**Calculated distance to the site's neighbours and change in volume per atom for point defects in crystals that contain aluminium**

The table lists 15 point defects in crystals that contain aluminium with their distance to the site's neighbours and change in volume per atom. We calculated these values with LDA, using CP2K.

```
crystal,crystal structure,defect,mean distance to neighbours (Å),change in volume (%)
Al2CS,R3m,25% P,1.76,0.4
ZnAl4CdO8,F-43m,12.5% Ge,2.04,2.5
MgZnAl4O8,F-43m,"F-doped, cell of 28 atoms",2.07,3.2
Al2Ga3InN6,P3m1,16.7% C,2.10,1.1
Al4TeSeS2,P3m1,"Si-doped, cell of 32 atoms",2.32,-0.6
AlGaInAs3,P3m1,"Si-doped, cell of 24 atoms",2.38,-1.6
Al2SbAs,R3m,25% Si,2.43,-3.4
AlGa3Sb2As2,Pmm2,25% Ge,2.44,0.1
AlGa2Sb2P,P3m1,"As-doped, cell of 24 atoms",2.45,-2.0
Al2Ga2AsP3,Amm2,25% Cd,2.47,2.3
AlGa2InAs4,Pm,"Ge-doped, cell of 32 atoms",2.48,1.0
AlIn2SbP2,Imm2,"Si-doped, cell of 30 atoms",2.48,-1.8
AlGaInP3,P3m1,"Hg-doped, cell of 36 atoms",2.50,0.8
AlGa4P5,R3m,8.33% Sn,2.50,1.9
AlCuSe2,Amm2,"Si-doped, cell of 36 atoms",2.54,-0.1
```

F-doped MgZnAl4O8 has the largest change in volume per atom in the table, at 3.2 %. Al2SbAs with 25% Si has the smallest, at -3.4 %. No systematic dependence of the distance to the site's neighbours on the change in volume per atom appears in these data.